Using the unnamed code, the minimum optical phonon frequency, electronic permittivity and minimum direct gap of 12 crystals that contain germanium were calculated with r2SCAN. The results are set out in the table below. The mean atomic mass follows from the formula of each crystal and is not among the calculated results.

\begin{tabular}{lrrrrr}
\hline
crystal & structure & min. optical phonon at Γ (cm⁻¹) & mean atomic mass (u) & electronic relative permittivity & minimum direct gap (eV) \\
\hline
Ca2SiGeN4 & I-4 & 147.4 & 29.6 & 4.91 & 4.314 \\
Hf3GeO8 & P-43m & 104.2 & 61.3 & 4.58 & 4.927 \\
TaIrGe & half-Heusler & 180.5 & 148.6 & 16.47 & 1.991 \\
Cs4TiGeCl12 & R-3m & 28.1 & 59.9 & 2.88 & 2.575 \\
BeAg2GeS4 & I-4 & 36.8 & 53.2 & 6.45 & 1.963 \\
GeO2 & Pbca & 130.8 & 34.9 & 3.94 & 2.936 \\
SiGeO4 & P2 & 65.2 & 27.5 & 2.64 & 5.156 \\
GeO2 & P6\_222 & -112.5 & 34.9 & 2.60 & 4.104 \\
Cs4HfGeCl12 & R-3m & 26.4 & 67.1 & 2.75 & 3.030 \\
Ge2N2O & Cmc2\_1 & 143.9 & 37.9 & 3.83 & 3.524 \\
Mg2SiGeN4 & Pc & 176.5 & 25.7 & 4.34 & 4.286 \\
Sc2GeSnO7 & Cm & 52.9 & 35.7 & 3.63 & 4.376 \\
\hline
\end{tabular}

There is a tendency for electronic permittivity and minimum optical phonon frequency to go together: a higher electronic permittivity generally comes with a higher minimum optical phonon frequency. The tendency has exceptions. One is BeAg2GeS4, which has a higher electronic permittivity than Ge2N2O (6.45 against 3.83) but a minimum optical phonon frequency of 36.8 cm⁻¹, lower than the 143.9 cm⁻¹ of Ge2N2O.

In the table, a negative frequency stands for an imaginary one. An imaginary frequency shows that the structure is not stable in this form.